Table of density and net spin moment per atom for crystals that contain oxygen

The following table holds calculated density and net spin moment per atom for 10 crystals that contain oxygen. We run all calculations with r2SCAN in VASP 6.6.1.

| crystal | structure | density (g/cm³) | net moment per atom (μB) |
|---|---|---|---|
| GdInO3 | P-3m1 | 8.040 | 1.400 |
| Pr2O3 | P-3m1 | 7.184 | 0.800 |
| NaHf2FeO6 | Amm2 | 6.542 | 0.500 |
| HfVMo2O8 | C222 | 6.013 | 0.416 |
| AlCo2O4 | Imma | 5.114 | 0.714 |
| Ca2RuO4 | Cmce | 4.654 | 0.286 |
| Ti2NbMoO8 | C222 | 4.634 | 0.248 |
| Na3TiCo2O6 | C2/m | 4.423 | 0.583 |
| CaNi4O8 | R-3m | 4.318 | 0.152 |
| NaTi2O4 | Pnma | 4.142 | 0.143 |

- The table places GdInO3 at one end of the density range, with 8.040 g/cm³, and NaTi2O4 at the other, with 4.142 g/cm³.
- As a rule, where the net spin moment per atom is larger, the density is higher too.
- One departure is seen for AlCo2O4, whose net spin moment per atom of 0.714 μB is larger than the 0.500 μB of NaHf2FeO6, while its density of 5.114 g/cm³ is lower than the 6.542 g/cm³ of NaHf2FeO6.
- On average, the density comes to 4.400 g/cm³ for the 3 crystals that contain titanium and to 5.981 g/cm³ for the rest.